Maximum zone-centre phonon frequency without LO shift, band gap and minimum optical phonon frequency computed for crystals that contain sulfur

This table lists the maximum zone-centre phonon frequency without LO shift, band gap and minimum optical phonon frequency of 12 crystals that contain sulfur, calculated with HSE06 in the unnamed plane-wave code.

| crystal | max. phonon at Γ, no LO shift (cm⁻¹) | band gap (eV) | min. optical phonon at Γ (cm⁻¹) |
|---|---|---|---|
| VS (NiAs type) | 407.0 | 0.0 | 180 |
| RuS2 (rutile) | 489.6 | 0.0 | −45 |
| Ta2S5 (Cmmm) | 407.3 | 0.0 | −207 |
| TiS (NiAs type) | 354.8 | 0.0 | 260 |
| BaW2S6 (C2/m) | 435.8 | 1.3 | 26 |
| GaInCu2S4 (I-4) | 343.2 | 1.7 | 75 |
| Ga3CuP2S2 (P-4m2) | 395.8 | 1.8 | 75 |
| Al2CuAsS2 (I-4m2) | 460.8 | 2.0 | 80 |
| Al2Au2SeS3 (C2) | 435.9 | 2.5 | −30 |
| NaCdAgSiS4 (I-4) | 525.0 | 2.6 | 47 |
| Ga2S3 (Cc) | 409.3 | 2.9 | 73 |
| Sr2MgS3 (P-3m1) | 316.6 | 3.5 | 89 |

No systematic connection between the band gap and the minimum optical phonon frequency is apparent in these data. Where a phonon frequency in the table is negative, it should be read as an imaginary frequency. This indicates that the structure is unstable in the form considered.